**Table of band gaps for a set of crystals that contain oxygen**

Calculations with PBEsol in GPAW have now been completed for 15 crystals that contain oxygen, and the table presents the resulting band gaps. It should be stated that the mean atomic mass follows from the formula alone and is not a calculated quantity.

| crystal | mean atomic mass (u) | band gap (eV) |
|---|---|---|
| ZrSi3O8 (R3m) | 25.3 | 4.639 |
| Na2InH4BrO4 (P4/nmm) | 25.7 | 3.334 |
| Mg3ZnGe2O8 (R-3m) | 29.4 | 2.256 |
| KCdCO3F (P-6m2) | 32.9 | 1.953 |
| BaCa2Ti3O9 (Cmmm) | 33.7 | 1.813 |
| ZnGa2O4 (spinel) | 38.4 | 2.381 |
| Sr2TiGeO6 (Fm-3m) | 39.2 | 2.811 |
| BaNi2As2O8 (R-3) | 41.0 | 1.527 |
| Ni3O2 (R-3m) | 41.6 | 0.000 |
| ZrHfRu2O8 (C222) | 50.0 | 0.000 |
| RuWO5 (Amm2) | 52.1 | 0.000 |
| Sr2NbBiO6 (P4/mmm) | 57.3 | 0.000 |
| AuHO2 (Pa-3) | 57.5 | 0.000 |
| ReW2O9 (P-3m1) | 58.2 | 0.000 |
| HfNbW2O8 (Pmmm) | 63.9 | 0.000 |

The table shows a tendency for the band gap to decrease as the mean atomic mass increases, though not without exceptions. One departure from the trend concerns Sr2TiGeO6 and KCdCO3F. With a mean atomic mass of 39.2 u, Sr2TiGeO6 lies above KCdCO3F at 32.9 u, but its band gap, 2.811 eV, is larger than that of KCdCO3F, 1.953 eV. The present calculations do not address whether all of these crystals can be made. Certain of them exist only on paper.